# Minimum direct gaps of crystals that contain aluminium

For 9 crystals that contain aluminium, I ran LAK calculations in VASP and collected the minimum direct gaps in the table below. These runs start from structures that had already been relaxed with PBE. The mean atomic mass is given by the composition, so it does not come out of the calculations.

| crystal | structure | mean atomic mass (u) | minimum direct gap (eV) |
|---|---|---|---|
| AlGaIn3Sb5 | Cm | 105 | 0.383 |
| Al2InSbAs2 | Cm | 73 | 1.430 |
| YAlGaN3 | Cm | 38 | 3.221 |
| LaAlO3 | P3m1 | 43 | 3.314 |
| ScAl2InN4 | I-4 | 34 | 3.477 |
| ScAlBi2O6 | R3 | 59 | 3.637 |
| LaScAl2O6 | R32 | 33 | 4.426 |
| ScAlO3 | R3c | 24 | 5.500 |
| YAlO3 | R-3c | 33 | 5.843 |

The mean atomic mass and the minimum direct gap tend to move in opposite directions in this table. ScAlBi2O6 has a higher mean atomic mass than YAlGaN3 (59 u vs. 38 u), yet the minimum direct gap of ScAlBi2O6 is larger: 3.637 eV vs. 3.221 eV.